# Computed maximum atomic spin moment and distance to the site's neighbours for a set of vanadium-doped crystals

The table contains 15 vanadium-doped crystals. For each crystal it shows the maximum atomic spin moment and distance to the site's neighbours, calculated with PBEsol in VASP.

| crystal | crystal structure | defect | max. spin moment of an atom (μB) | mean distance to neighbours (Å) |
|---|---|---|---|---|
| Li2ZrTeO6 | R3 | V-doped, cell of 40 atoms | 0.18 | 1.89 |
| NaLiCrO4 | Cmcm | V-doped, cell of 28 atoms | 0.21 | 1.71 |
| TiPN3 | Amm2 | V-doped, cell of 30 atoms | 0.62 | 1.93 |
| Si2GeO6 | C2 | V-doped, cell of 36 atoms | 0.90 | 1.78 |
| Zr2HfTiO8 | I-4 | V-doped, cell of 48 atoms | 0.91 | 1.82 |
| Zr3HfO8 | Pmm2 | V-doped, cell of 24 atoms | 0.93 | 1.85 |
| BaTiB2O6 | R-3 | V-doped, cell of 40 atoms | 0.94 | 1.92 |
| SiC | Amm2 | V-doped, +3% biaxial strain in the (001) plane, cell of 32 atoms | 0.95 | 2.04 |
| GeSnO4 | Cmmm | V-doped, cell of 24 atoms | 0.95 | 1.94 |
| Hf2SiGeO8 | I-4 | V-doped, cell of 24 atoms | 1.01 | 2.10 |
| Hf2SiSnO8 | I-4m2 | V-doped, cell of 24 atoms | 1.02 | 1.92 |
| MgTaZnRe | F-43m | V-doped, cell of 32 atoms | 1.31 | 2.77 |
| Hf3TiN4 | Pm-3m | V-doped, cell of 32 atoms | 1.48 | 2.23 |
| ScTaN2 | P6_3/mmc | V-doped, cell of 32 atoms | 1.70 | 2.15 |
| Ti3NbO8 | Cmmm | V-doped, cell of 24 atoms | 1.71 | 1.99 |

The distance to the site's neighbours and the maximum atomic spin moment tend to rise together: a larger distance to the site's neighbours usually goes with a larger maximum atomic spin moment. The tendency does not hold for V-doped Li2ZrTeO6 and V-doped Si2GeO6. For V-doped Li2ZrTeO6, the distance to the site's neighbours is 1.89 Å and the maximum atomic spin moment is 0.18 μB. For V-doped Si2GeO6, they are 1.78 Å and 0.90 μB. So V-doped Li2ZrTeO6 has the larger distance to the site's neighbours but the smaller maximum atomic spin moment. V-doped MgTaZnRe has the largest distance to the site's neighbours, 2.77 Å. V-doped NaLiCrO4 has the smallest, 1.71 Å.